**Calculated density and volume per atom of crystals that contain praseodymium**

Using MACE and MACE-MPA-0, we calculated the density and volume per atom for 7 crystals that contain praseodymium, and the table shows the results. The mean atomic mass is not a calculated result. It follows directly from each crystal's formula.

\begin{tabular}{lrrr}
\hline
crystal & density (g/cm³) & mean atomic mass (u) & volume per atom (Å³) \\
\hline
PrYH6 (P4/mmm) & 5.1 & 29 & 9.540 \\
PrP (rock salt) & 5.4 & 86 & 26.294 \\
PrCuO2 (R-3m) & 5.5 & 59 & 17.932 \\
PrTiO3 (R-3c) & 6.4 & 47 & 12.355 \\
Pr2CuO4 (I4/mmm) & 6.8 & 58 & 14.250 \\
Pr2O3 (P-3m1) & 6.8 & 66 & 16.052 \\
PrInPt4 (F-43m) & 14.9 & 173 & 19.215 \\
\hline
\end{tabular}

A higher mean atomic mass mostly comes with a larger volume per atom. Not every crystal fits. Pr2O3 has a mean atomic mass of 66 u and PrCuO2 one of 59 u, so the mean atomic mass of Pr2O3 is higher. Yet the volume per atom of Pr2O3 is smaller: 16.052 Å³ against 17.932 Å³. Of all the crystals here, PrP has the largest volume per atom (26.294 Å³) and PrYH6 the smallest (9.540 Å³).